### Calculated density and volume per atom for crystals that contain nickel

We start from a table of 8 crystals that contain nickel. The columns give the density and volume per atom, which were obtained from PET-OMat-S calculations run in UPET 0.3.1. Note the difference in kind here: the mean atomic mass comes from the formula alone, not from the calculations.

```json
[
  {"crystal": "Ni2BC", "structure": "P2_1/m", "density (g/cm³)": 7.13, "mean atomic mass (u)": 35.1, "volume per atom (Å³)": 8.16},
  {"crystal": "V6CoNi", "structure": "Pm-3", "density (g/cm³)": 6.96, "mean atomic mass (u)": 52.9, "volume per atom (Å³)": 12.62},
  {"crystal": "KNiF3", "structure": "cubic perovskite", "density (g/cm³)": 3.82, "mean atomic mass (u)": 31.0, "volume per atom (Å³)": 13.46},
  {"crystal": "TiNi", "structure": "P2_1/m", "density (g/cm³)": 6.44, "mean atomic mass (u)": 53.3, "volume per atom (Å³)": 13.73},
  {"crystal": "TiAl2Ni", "structure": "P4/mmm", "density (g/cm³)": 4.75, "mean atomic mass (u)": 40.1, "volume per atom (Å³)": 14.02},
  {"crystal": "NiPd2Si6", "structure": "I4/mmm", "density (g/cm³)": 5.30, "mean atomic mass (u)": 48.9, "volume per atom (Å³)": 15.31},
  {"crystal": "Hf2AlNi2", "structure": "P4/mbm", "density (g/cm³)": 10.43, "mean atomic mass (u)": 100.3, "volume per atom (Å³)": 15.96},
  {"crystal": "CeNi2As2", "structure": "I4/mmm", "density (g/cm³)": 8.09, "mean atomic mass (u)": 81.5, "volume per atom (Å³)": 16.73}
]
```

The largest volume per atom in the table belongs to CeNi2As2 (16.73 Å³). The smallest belongs to Ni2BC (8.16 Å³). There is a clear tendency here: where the volume per atom is larger, the mean atomic mass is usually higher too. An exception appears with TiAl2Ni and V6CoNi. Although TiAl2Ni has the larger volume per atom (14.02 Å³ against 12.62 Å³), its mean atomic mass of 40.1 u is lower than the 52.9 u of V6CoNi.